**Point defects in crystals that contain tellurium compared by maximum atomic spin moment and maximum gap near the Fermi level**

Each row is one of 9 point defects in crystals that contain tellurium. The columns give maximum atomic spin moment and maximum gap near the Fermi level. Every value was calculated with r2SCAN+rVV10, using the unnamed code.

| crystal | crystal structure | defect | max. spin moment of an atom (μB) | max. gap near the Fermi level (eV) |
|---|---|---|---|---|
| GeTe | R3m | 6.25% Fe | 3.414 | 0.394 |
| CrIn2TeO8 | Cmmm | F-doped, cell of 24 atoms | 2.469 | 0.608 |
| PbTe | rock salt | V-doped, cell of 32 atoms | 2.837 | 0.684 |
| Mg2AlAgTe4 | I-42m | Ti-doped, cell of 40 atoms | 0.968 | 0.747 |
| MgMnTeO6 | P312 | Mn interstitial, cell of 28 atoms | 2.562 | 0.889 |
| ZnTe | zinc blende | Ta-doped, cell of 32 atoms | 1.625 | 1.002 |
| CoMoTeO6 | – | O vacancy (1-fold site), sheet, cell of 35 atoms | 2.633 | 1.057 |
| Ga2TeS2 | I4_1md | As-doped, cell of 30 atoms | 0.445 | 1.191 |
| MgTe | wurtzite | Ge-doped, cell of 36 atoms | 0.696 | 1.566 |

Ge-doped MgTe has the largest maximum gap near the Fermi level in the table: 1.566 eV. GeTe with 6.25% Fe has the smallest: 0.394 eV. The maximum atomic spin moment and the maximum gap near the Fermi level tend to move in opposite directions. Crystals with a larger maximum atomic spin moment mostly have a smaller maximum gap near the Fermi level. The O vacancy in CoMoTeO6 goes against this trend. Its maximum atomic spin moment is larger than that of Ti-doped Mg2AlAgTe4, 2.633 μB against 0.968 μB. Yet its maximum gap near the Fermi level is larger, 1.057 eV against 0.747 eV.